## Crystals of space group P3m1 compared by lattice parameter a and estimated Vickers hardness

For 11 crystals of space group P3m1, the lattice parameter a and estimated Vickers hardness were computed with PET-OMAD-S+D3(BJ), using UPET. The results are given in the table. Keep in mind that the mean atomic mass is taken from the formula and is not an outcome of the calculations.

```
crystal    a (Å)  mean atomic mass (u)  estimated Vickers hardness (GPa)
Si4SnC5     3.15                  29.1                             22.46
Ga3AlN4     3.15                  36.5                             15.64
AlGaInN3    3.24                  42.3                             12.09
AlGaPN      3.42                  35.4                              7.88
AlGeP       3.87                  43.5                              6.33
Ga6As5P     3.92                  68.7                              5.93
Al2AsP      3.90                  40.0                              5.69
Al3SbP2     3.96                  44.1                              4.96
AlIn2AsP2   4.06                  65.6                              4.58
AlIn2As3    4.16                  80.2                              4.13
AlIn2Sb3    4.46                 103.7                              3.37
```

Crystals with a larger lattice parameter a mostly have a lower estimated Vickers hardness, though this is a tendency and not a strict rule. The trend does not hold for Ga6As5P and Al2AsP. The lattice parameter a is 3.92 Å for Ga6As5P and 3.90 Å for Al2AsP, while the estimated Vickers hardness is 5.93 GPa and 5.69 GPa respectively, so the estimated Vickers hardness of Ga6As5P is higher. The estimated Vickers hardness ranges from 3.37 GPa for AlIn2Sb3 to 22.46 GPa for Si4SnC5.

A word of caution: calculations like these cannot show whether all of these crystals can be made, and a few of them exist only on paper.